## Crystals that contain aluminium compared by bulk modulus and shear modulus

The values of bulk modulus and shear modulus in this table are calculated, not measured. They come from SevenNet-l3i5 runs in SevenNet for 19 crystals that contain aluminium.

| crystal | bulk modulus (GPa) | shear modulus (GPa) |
|---|---|---|
| ZnAl4SnO8 (C2/m) | 168.0 | 64.5 |
| ScZnAlO4 (Imma) | 163.9 | 78.6 |
| La3Al2GaO9 (P-3m1) | 188.6 | 106.6 |
| Al2Ga2GeO8 (C2/m) | 157.5 | 85.5 |
| Al5GaPN5 (Cm) | 159.7 | 76.2 |
| AlIn3N4 (Pm) | 141.7 | 60.5 |
| AlInMo6 (Pm-3) | 253.0 | 70.2 |
| Sr4Al3GaGe4 (P-6m2) | 42.6 | 22.8 |
| Al2Ga2InSbAs4 (Cm) | 56.0 | 26.4 |
| Al2CuAuO4 (P-6m2) | 170.8 | 65.7 |
| Y4AlInN6 (Pmmm) | 158.9 | 79.9 |
| LaLuAl2O6 (P4/mmm) | 199.7 | 111.5 |
| SrZnAlSi2 (P3m1) | 54.1 | 20.5 |
| AlInO3 (cubic perovskite) | 192.1 | 85.8 |
| AlFeBi2O6 (R3) | 102.5 | 57.0 |
| Al10CuPt4 (I4/mmm) | 114.6 | 16.5 |
| Al7Co4NiPt2 (Pm) | 187.9 | 47.6 |
| Al2InSb2As (P3m1) | 49.5 | 18.5 |
| Al4CuRu (I422) | 105.9 | 25.4 |

The highest bulk modulus here is 253.0 GPa, for AlInMo6. The lowest is 42.6 GPa, for Sr4Al3GaGe4. In this table, the bulk modulus tends to be higher where the shear modulus is higher. Al2Ga2GeO8 and Al7Co4NiPt2 do not fit the tendency. The shear modulus is 85.5 GPa for Al2Ga2GeO8 and 47.6 GPa for Al7Co4NiPt2. The bulk modulus is 157.5 GPa for Al2Ga2GeO8 and 187.9 GPa for Al7Co4NiPt2, so the bulk modulus of Al2Ga2GeO8 is lower.